This table lists the substitution energy, distance to the site's neighbours and change in volume per atom of 16 point defects in crystals that contain germanium, as calculated with LDA in CP2K 2026.2.

```
crystal      crystal structure                      defect  substitution energy (eV)  mean distance to neighbours (Å)  change in volume (%)
GeSb2Te2Se2                R3m  Ga-doped, cell of 28 atoms                    −0.165                           2.8819                −0.517
Si3Ge7                     R3m  Sb-doped, cell of 30 atoms                     1.010                           2.5978                 1.938
Ge7Sn                     P3m1  Bi-doped, cell of 32 atoms                     0.874                           2.6771                 1.169
Ge2Sn3                    R-3m  Bi-doped, cell of 30 atoms                     0.182                           2.8539                 2.312
GeBiSbTe4                  R3m  Al-doped, cell of 28 atoms                    −0.351                           2.7670                −0.598
GeSiC2                   P-6m2   N-doped, cell of 36 atoms                    −0.684                           1.7971                −1.741
GeS                        R3m   O-doped, cell of 32 atoms                    −0.949                           2.6705                −0.895
MgGeP2                   I-42d  Bi-doped, cell of 32 atoms                     1.861                           2.6521                 2.896
Si4Ge3                    Imm2   P-doped, cell of 28 atoms                     0.222                           2.3213                −0.703
Ge                     diamond  Si-doped, cell of 32 atoms                     0.048                           2.3836                −0.375
Si7Ge6C                     R3  Ga-doped, cell of 28 atoms                     0.517                           2.3784                 0.420
SiGe2                    I-4m2  Sn-doped, cell of 30 atoms                     0.308                           2.5440                 1.494
SiGe                     I-4m2  Ga-doped, cell of 30 atoms                     0.426                           2.3893                 0.482
GeSb2Te2S2                 R3m  Mg-doped, cell of 28 atoms                    −1.713                           2.7869                −1.798
Si4GeC                    P3m1  As-doped, cell of 24 atoms                     1.018                           2.3390                 1.081
SiGe3                    P-6m2  In-doped, cell of 32 atoms                     0.926                           2.5125                 1.501
```

The highest substitution energy in the table belongs to Bi-doped MgGeP2 (1.861 eV), the lowest to Mg-doped GeSb2Te2S2 (−1.713 eV). Crystals with a higher substitution energy mostly have a larger change in volume per atom as well. One exception is As-doped Si4GeC: its substitution energy is higher than that of Bi-doped Ge2Sn3 (1.018 eV against 0.182 eV), yet its change in volume per atom is smaller (1.081 % against 2.312 %). Substitution energy averages −0.743 eV among the 3 crystals that contain tellurium and 0.443 eV among the others.